## The minimum direct gap, electron affinity and ionisation energy of films with (11-20) faces that contain arsenic

Below, 7 films with (11-20) faces that contain arsenic are compared by their minimum direct gap, electron affinity and ionisation energy, each calculated with r2SCAN+D3(BJ) as implemented in GPAW 26.7.0. We used crystal structures relaxed earlier with PBE.

| crystal | crystal structure | film | minimum direct gap (eV) | electron affinity (eV) | ionisation energy (eV) |
|---|---|---|---|---|---|
| Cd2AsCl(11-20) | P3m1 | 4.5 Å | 2.409 | 3.606 | 5.7 |
| GaInAsP(11-20) | P3m1 | 4.1 Å | 2.196 | 3.634 | 5.8 |
| GaInAs2(11-20) | P3m1 | 4.2 Å | 2.034 | 3.641 | 5.7 |
| GaAlAs2(11-20) | – | 10 Å, As at the surface | 1.400 | 4.290 | 5.4 |
| GaIn2As3(11-20) | P3m1 | 8.6 Å | 1.173 | 4.026 | 5.2 |
| AlB2AsP2(11-20) | P3m1 | 8.7 Å | 1.065 | 4.577 | 5.3 |
| Al5Ga5Sb4As6(11-20) | – | 10 Å, Sb at the surface | 0.873 | 4.212 | 4.9 |

Of all entries, Cd2AsCl(11-20) shows the largest minimum direct gap, 2.409 eV, and Al5Ga5Sb4As6(11-20) the smallest, 0.873 eV. Broadly, crystals with a larger minimum direct gap also tend to have a higher ionisation energy. Not every crystal follows this pattern. Compare Cd2AsCl(11-20) and GaInAsP(11-20), whose minimum direct gap values are 2.409 eV and 2.196 eV, respectively. Although the minimum direct gap of Cd2AsCl(11-20) is larger, its ionisation energy (5.7 eV) is lower than that of GaInAsP(11-20) (5.8 eV). The 3 crystals that contain aluminium have a mean minimum direct gap of 1.113 eV, compared with 1.953 eV for the rest.